For this table I ran the unnamed code with PBEsol on 11 crystals that contain antimony and took their density and volume per atom from the output.

```
crystal	structure	density (g/cm³)	volume per atom (Å³)
NbSbO4	Pnna	5.671	13.600
Al2SbP	R3m	3.496	24.543
Al3Ga2In4Sb3As6	Cm	5.088	27.096
Al3SbAsP	P3m1	3.563	23.972
AlGa6In5Sb9As3	Cm	5.490	29.493
SmCoSbF	P4/nmm	8.134	17.865
Al5Ga3Sb4As4	Cm	4.459	26.319
ZnSb	Pbca	6.540	23.758
AlGa3Sb4	Cm	5.237	28.666
Mg6AgSb	Amm2	3.628	21.482
In3SbAsP	Pmm2	5.424	29.192
```

I can't find any clear relation between volume per atom and density in this table. The density follows from the mean atomic mass over the volume per atom, times 1.6605 to go from u per Å³ to g/cm³.